**Films with (110) faces that contain cobalt, work function and maximum atomic spin moment**

For 17 films with (110) faces that contain cobalt we now have work function and maximum atomic spin moment, calculated at the LDA level in SIESTA. They are all in the table. All geometries had been relaxed with PBEsol before this step.

```
crystal,crystal structure,film,work function (eV),max. spin moment of an atom (μB)
FeCo(110),CsCl type,8.0 Å,4.899,2.8
FeCo2Ni(110),P4/mmm,6.9 Å,4.693,2.9
CoMoSi(110),half-Heusler,3.9 Å,4.685,0.0
CoNiSi2(110),Pmm2,4.3 Å,5.048,0.0
Al2CoRu(110),P4/mmm,4.1 Å,4.737,0.8
NbFeCoSi(110),F-43m,4.1 Å,4.191,0.0
FeCoNi2(110),Pmmm,4.0 Å,5.110,2.7
TiCo(110),CsCl type,6.2 Å,4.048,0.0
Al13Co6Ni3Pt2Ir6(110),–,"8 Å, Pt at the surface",4.854,1.1
CoNi2Pt3(110),P4/mmm,5.7 Å,5.469,1.9
Al2CoCu(110),P4/mmm,6.1 Å,4.756,0.0
Fe2CoNi(110),Pmmm,6.1 Å,4.978,2.7
FeCoB(110),Fmmm,7.1 Å,4.617,2.8
AlCo2Cu2(110),Imm2,4.1 Å,4.920,1.5
MnAlCo2(110),–,"10 Å, Al at the surface",4.841,3.0
AlCo2Rh(110),Pmmm,6.3 Å,4.954,1.4
MnFeCo2(110),P4mm,5.1 Å,4.680,3.6
```

The work function runs from 4.048 eV for TiCo(110) up to 5.469 eV for CoNi2Pt3(110). In this table, maximum atomic spin moment and work function don't show any clear relation. If we group the 6 crystals that contain nickel on their own, their work function averages 5.025 eV. The others average 4.666 eV.